For 10 crystals of three elements, the mean nearest-neighbour distance, shear modulus and density were calculated with UPET 0.3.1 at the PET-MAD-S 1.6 level. The results are given in the table.

<table>
<tr><th>crystal</th><th>structure</th><th>mean nearest-neighbour distance (Å)</th><th>shear modulus (GPa)</th><th>density (g/cm³)</th></tr>
<tr><td>CsK3F4</td><td>Pm-3m</td><td>2.7760</td><td>17.2</td><td>3.165</td></tr>
<tr><td>In2CuAg</td><td>Pmm2</td><td>2.8169</td><td>20.1</td><td>8.728</td></tr>
<tr><td>Lu2ScCd9</td><td>P-3m1</td><td>3.1283</td><td>23.2</td><td>8.753</td></tr>
<tr><td>In2SbP</td><td>Pmn2_1</td><td>2.6196</td><td>24.9</td><td>5.300</td></tr>
<tr><td>In3SbP2</td><td>C222</td><td>2.6121</td><td>26.4</td><td>5.125</td></tr>
<tr><td>CuAuSn2</td><td>Imm2</td><td>2.6496</td><td>27.2</td><td>9.914</td></tr>
<tr><td>W3S7O2</td><td>Cmmm</td><td>2.1939</td><td>58.4</td><td>4.608</td></tr>
<tr><td>TiInRu2</td><td>P4/mmm</td><td>2.6880</td><td>84.2</td><td>9.754</td></tr>
<tr><td>TiInN2</td><td>P4/mmm</td><td>2.2201</td><td>120.1</td><td>7.097</td></tr>
<tr><td>Si7PbC8</td><td>P3m1</td><td>1.9024</td><td>144.9</td><td>4.596</td></tr>
</table>

The highest shear modulus in the table is found for Si7PbC8 (144.9 GPa), and the lowest for CsK3F4 (17.2 GPa). Where the shear modulus is higher, the mean nearest-neighbour distance is mostly smaller.

TiInRu2 goes against this: its shear modulus is higher than that of In3SbP2 (84.2 GPa against 26.4 GPa), yet its mean nearest-neighbour distance is larger (2.6880 Å against 2.6121 Å). A further exception is observed for Lu2ScCd9 and CsK3F4: the shear modulus of Lu2ScCd9 is higher (23.2 GPa against 17.2 GPa), but its mean nearest-neighbour distance is larger than that of CsK3F4 (3.1283 Å against 2.7760 Å).